The following table gives the mean nearest-neighbour distance, ionisation energy and band gap for 10 films that contain magnesium. The values are results of PBEsol calculations run in the unnamed plane-wave code.

```
crystal	crystal structure	film	mean nearest-neighbour distance (Å)	ionisation energy (eV)	band gap (eV)
MgTe(11-20)	NiAs type	12.5 Å	2.860	5.7	1.30
MgSn2Pb2Se5(010)	Imm2	12.0 Å	2.763	4.1	0.49
Mg2InCuS4(100)	I-42m	11.2 Å	2.360	5.0	1.16
Mg2C(111)	antifluorite	9.4 Å	2.346	3.0	0.61
Mg2Zn2SeS3(11-20)	P3m1	9.9 Å	2.342	5.9	2.44
MgBe2As2(11-20)	P-3m1	3.8 Å	2.295	5.3	1.76
MgZn4S5(100)	Imm2	5.7 Å	2.280	6.0	2.51
Mg3ZnO4(11-20)	R-3m	7.5 Å	2.033	4.6	1.36
MgTiO3(0001)	R-3	13.9 Å	1.890	5.9	3.59
MgVO3(010)	Cmcm	5.1 Å	1.815	4.3	0.75
```

Of all crystals listed, MgZn4S5(100) shows the highest ionisation energy (6.0 eV). At the other end of the range stands Mg2C(111), with 3.0 eV. Ordering the crystals by ionisation energy shows that the band gap mostly follows. Those with a higher ionisation energy usually have a larger band gap. The trend does not hold for all pairs. The ionisation energy of MgTe(11-20) is higher than that of MgBe2As2(11-20) (5.7 eV against 5.3 eV), but its band gap is smaller (1.30 eV against 1.76 eV).